### Calculated mean nearest-neighbour distance and electron mean free path at 300 K of crystals of space group R32

The table below lists the mean nearest-neighbour distance and electron mean free path at 300 K of 7 crystals of space group R32, as calculated with PBEsol in the unnamed plane-wave code.

```
crystal,mean nearest-neighbour distance (Å),electron mean free path at 300 K (nm)
InAg5,2.89,26
W5Mo3,2.58,9
RhRu5,2.63,8
InAu5,2.89,13
Al5W,2.71,11
AgAu5,2.86,28
Ti3W5,2.58,2
```

The longest electron mean free path at 300 K in the table belongs to AgAu5, at 28 nm, and the shortest to Ti3W5, at 2 nm. As a rule, though not always, the crystals whose mean nearest-neighbour distance is larger are also those whose electron mean free path at 300 K is longer. Compare InAu5 with AgAu5. The mean nearest-neighbour distance of InAu5 is 2.89 Å, that of AgAu5 2.86 Å, and yet the electron mean free path at 300 K of InAu5 (13 nm) is shorter than that of AgAu5 (28 nm). The 3 crystals that contain tungsten have a mean electron mean free path at 300 K of 7 nm, the others one of 19 nm.